**Density, formation energy and mean nearest-neighbour distance of crystals of three elements from calculation**

Here I collect 9 crystals of three elements and give their density, formation energy and mean nearest-neighbour distance, each calculated with PET-MAD-S 1.6 using UPET.

| crystal | structure | density (g/cm³) | formation energy (eV/atom) | mean nearest-neighbour distance (Å) |
|---|---|---|---|---|
| SrHfN2 | R-3m | 8.63 | -1.648 | 2.34 |
| CdSnN2 | R3m | 6.82 | 0.249 | 2.08 |
| ZnPbS2 | R-3m | 6.67 | -0.654 | 2.68 |
| Zn2Ga5Ge | P3m1 | 5.80 | 0.089 | 2.53 |
| GaIn5As6 | Cm | 5.52 | -0.382 | 2.56 |
| BaLiF3 | cubic perovskite | 5.29 | -3.842 | 2.16 |
| SrCd2S3 | Cmmm | 4.39 | -1.102 | 2.64 |
| MgZn3S4 | I-42m | 3.56 | -1.178 | 2.35 |
| MgSiP2 | R-3m | 2.86 | -0.269 | 2.49 |

Knowing the density of a crystal in this table tells me little about its mean nearest-neighbour distance. The density ranges from 2.86 g/cm³ for MgSiP2 to 8.63 g/cm³ for SrHfN2.